Table of lattice parameter a and density: crystals with the rock-salt structure

Calculated with r2SCAN in VASP 6.6.1, the lattice parameter a and density of 7 crystals with the rock-salt structure are listed here. Mean atomic masses come from the formulas, not from the calculations.

| crystal | mean atomic mass (u) | a (Å) | density (g/cm³) |
|---|---|---|---|
| NdTe | 136 | 6.44 | 6.760 |
| YTe | 108 | 6.17 | 6.131 |
| YS | 60 | 5.52 | 4.767 |
| SrO | 52 | 5.17 | 4.987 |
| AlCo | 43 | 4.73 | 5.384 |
| NiSi | 43 | 4.70 | 5.538 |
| HCl | 18 | 4.54 | 2.596 |

The highest density is that of NdTe, at 6.760 g/cm³, and the lowest is that of HCl, at 2.596 g/cm³. Where the mean atomic mass is higher, the density is mostly higher too.

The tendency fails for YS and NiSi: mean atomic mass 60 u against 43 u, density 4.767 g/cm³ against 5.538 g/cm³. The crystal with the higher mean atomic mass, YS, has the lower density. The lower density of YS compared with NiSi, despite heavier atoms, comes from a larger volume per atom: 21.07 Å³ against 13.01 Å³.